Table of minimum direct gap and ionisation energy for films that contain zinc

Each of the 6 films that contain zinc in the table was calculated with PBE+D3 in SIESTA 5.4.2, and the columns give the minimum direct gap and ionisation energy that came out. We did not relax the structures with the same method. They had been relaxed with PBEsol before these calculations.

| crystal | crystal structure | film | minimum direct gap (eV) | ionisation energy (eV) |
|---|---|---|---|---|
| MgZn2Cd2Te5(010) | Imm2 | 6.7 Å | 1.83 | 5.05 |
| ZnGeN2(11-20) | R3m | 9.5 Å | 0.39 | 5.21 |
| ZnSnO3(0001) | R-3 | 18.7 Å | 1.88 | 6.74 |
| Li2ZnGeO4(010) | C2/m | 4.4 Å | 1.63 | 5.26 |
| ZnCd3Se2S2(11-20) | R3m | 8.2 Å | 1.90 | 5.91 |
| ZnCdNCl(11-20) | R3m | 6.9 Å | 1.23 | 4.73 |

ZnSnO3(0001) has the highest ionisation energy in the table, at 6.74 eV, and ZnCdNCl(11-20) has the lowest ionisation energy, at 4.73 eV. Most crystals with a larger minimum direct gap also show a higher ionisation energy, but this holds as a tendency rather than a rule. Compare MgZn2Cd2Te5(010) with ZnGeN2(11-20). Although MgZn2Cd2Te5(010) has a larger minimum direct gap (1.83 eV versus 0.39 eV), its ionisation energy is lower (5.05 eV versus 5.21 eV).